Computed band gaps for crystals of space group P1

For 10 crystals of space group P1 we calculated the band gaps with HSE06@PBE, using GPAW 26.7.0. The results are collected in the table below. Structural relaxation was done separately, with PBE, ahead of the calculations reported here. The mean atomic mass follows from the formula, so it does not depend on the method used.

| crystal | mean atomic mass (u) | band gap (eV) |
|---|---|---|
| Cs4Ga3BSe12 | 85 | 2.567 |
| Si2GeSn3Se12 | 80 | 1.753 |
| Al5Sb3AsP | 61 | 1.799 |
| Zr3HfS8 | 59 | 1.762 |
| HfSi2PbN4O2 | 53 | 2.643 |
| Si2GeSn3S12 | 48 | 2.568 |
| Zr2N2O | 45 | 3.267 |
| Si2GeSn3O12 | 38 | 4.221 |
| Al5GaIn2O12 | 31 | 4.558 |
| ZrSi2GeN4O2 | 31 | 4.795 |

- The table shows an inverse tendency between band gap and mean atomic mass. A larger band gap mostly comes with a lower mean atomic mass.
- Cs4Ga3BSe12 and Zr3HfS8 go against this tendency. The band gap of Cs4Ga3BSe12 (2.567 eV) is larger than that of Zr3HfS8 (1.762 eV), yet its mean atomic mass (85 u) is higher than the mean atomic mass of Zr3HfS8 (59 u).
- For Si2GeSn3O12 4.221 eV, Si2GeSn3S12 2.568 eV, Si2GeSn3Se12 1.753 eV, where only one element changes down a group of the periodic table, the band gap decreases throughout.